This table holds the elastic constant C11, mean nearest-neighbour distance and elastic constant C12 that I calculated for 11 crystals that contain phosphorus. The calculations were done with PET-OMAD-S in UPET.

| crystal | structure | C11 (GPa) | mean nearest-neighbour distance (Å) | C12 (GPa) |
|---|---|---|---|---|
| Ag6BiPS6 | R3 | 56.98 | 2.388 | 39 |
| Al6Sb2P3N | P3m1 | 64.38 | 2.315 | 98 |
| Cd2PI | P3m1 | 71.35 | 2.588 | 38 |
| In2AsP | P-4m2 | 103.48 | 2.576 | 27 |
| BBiAsP | R3m | 116.48 | 2.166 | 24 |
| AlIn2P3 | P3m1 | 120.79 | 2.451 | 48 |
| ZnGeP2 | I-42d | 122.65 | 2.336 | 60 |
| Mg3Cu2P2S | P4/mmm | 145.41 | 2.499 | 50 |
| Y2AlP3 | P-6m2 | 152.35 | 2.701 | 54 |
| LiPN2 | I-42d | 257.62 | 1.756 | 17 |
| WP | I4_1md | 367.27 | 2.445 | 223 |

No clear connection between the elastic constant C12 and the mean nearest-neighbour distance shows up in these results. I find the largest mean nearest-neighbour distance for Y2AlP3 (2.701 Å) and the smallest for LiPN2 (1.756 Å).